# Calculated substitution energy and distance to the site's neighbours of hafnium-doped crystals

We calculate the substitution energy and distance to the site's neighbours of 9 hafnium-doped crystals. We use MACE-MPA-0 and run the calculations in MACE. The table below shows the results.

\begin{tabular}{lrrrr}
\hline
crystal & crystal structure & defect & substitution energy (eV) & mean distance to neighbours (Å) \\
\hline
TaNbCo6 & P4/mmm & Hf-doped, cell of 32 atoms & 0.1 & 2.6224 \\
TaNbP2 & C2 & Hf-doped, cell of 36 atoms & -0.5 & 2.5570 \\
ZrSe2 & – & Hf-doped, sheet, cell of 36 atoms & 0.1 & 2.7055 \\
TiSe2 & – & Hf-doped, sheet, cell of 36 atoms & -0.6 & 2.6608 \\
MnB2 & P6/mmm & Hf-doped, cell of 24 atoms & -0.9 & 2.3550 \\
TiAl6W & P4/mmm & Hf-doped, cell of 32 atoms & 0.2 & 2.8145 \\
TiTaC2 & P4/mmm & Hf-doped, cell of 32 atoms & -0.1 & 2.2525 \\
FeCl3 & – & Hf-doped, sheet, cell of 32 atoms & -5.8 & 2.4615 \\
YAlO3 & Imma & Hf-doped, cell of 40 atoms & 1.2 & 2.1604 \\
\hline
\end{tabular}

We find no clear link between the distance to the site's neighbours and the substitution energy in these crystals. At the top of the substitution energy scale stands Hf-doped YAlO3, with 1.2 eV. At the bottom stands Hf-doped FeCl3, with -5.8 eV. We treat the defects as neutral. The energies refer to atoms exchanged with the pure elements.